Here we look at 8 crystals that contain titanium. Their c-axis phonon-limited resistivity at 300 K, Young's modulus, basal-plane Drude plasma energy and c-axis product of resistivity and mean free path, as listed below, are results of calculations with PBEsol, performed in the unnamed plane-wave code.

```
crystal            c-axis phonon-limited resistivity at 300 K (μΩ cm)  Young's modulus (GPa)  basal-plane Drude plasma energy (eV)  c-axis product of resistivity and mean free path (×10⁻¹⁶ Ω m²)
TiTaVN3 (P-6)                                                    19.4                    418                                 2.778                                                           14.33
Ti2SiN (R3m)                                                     52.7                    307                                 5.673                                                           61.18
Ti2GaN (R3m)                                                     41.1                    287                                 3.988                                                           19.98
TiAl2Ru3 (P4/mmm)                                                13.3                    282                                 6.216                                                            7.96
Ti2Mo2CN (I-4m2)                                                 81.9                    251                                 3.511                                                           11.70
TiAlIr (I4mm)                                                    35.3                    209                                 2.990                                                           13.83
TiTaAl2 (I4/mmm)                                                 18.9                    189                                 4.902                                                           10.18
Ti2AlAg (P3m1)                                                  404.3                    149                                 3.113                                                          100.82
```

Knowing the Young's modulus of a crystal in this table does not allow a reliable guess at its c-axis phonon-limited resistivity at 300 K. If we separate the 4 crystals that contain aluminium from the rest, we find an average Young's modulus of 207 GPa for this group and 316 GPa for the remaining crystals. Of the crystals in the table, TiTaVN3 has the highest Young's modulus, 418 GPa, and Ti2AlAg has the lowest, 149 GPa.